We calculated the volume per atom, formation energy and density of 7 crystals that contain tantalum with PBEsol in GPAW. The table reports the results. The formula alone fixes the mean atomic mass listed in the table.

| crystal | volume per atom (Å³) | formation energy (eV/atom) | mean atomic mass (u) | density (g/cm³) |
|---|---|---|---|---|
| TaAsP (Cm) | 16.66 | −0.63 | 95.6 | 9.53 |
| TaAlS4 (Cmmm) | 19.42 | −0.93 | 56.0 | 4.79 |
| HfTa2Mo3C6 (Pm) | 10.75 | −0.36 | 75.0 | 11.59 |
| TaNb4N5 (P-6m2) | 10.61 | −1.36 | 62.3 | 9.75 |
| Ta3Ru3P2 (Pm) | 14.98 | −0.35 | 113.5 | 12.59 |
| Ta6ZnNi (Pm-3) | 16.38 | 0.01 | 151.2 | 15.33 |
| Ta2V3Si (P6_3/mmc) | 14.36 | −0.37 | 90.5 | 10.46 |

Crystals with a higher density tend to have a higher formation energy as well. The tendency does not hold for TaNb4N5 and TaAsP. Although the density is higher for TaNb4N5, at 9.75 g/cm³ compared with 9.53 g/cm³, its formation energy of −1.36 eV/atom is lower than the −0.63 eV/atom of TaAsP.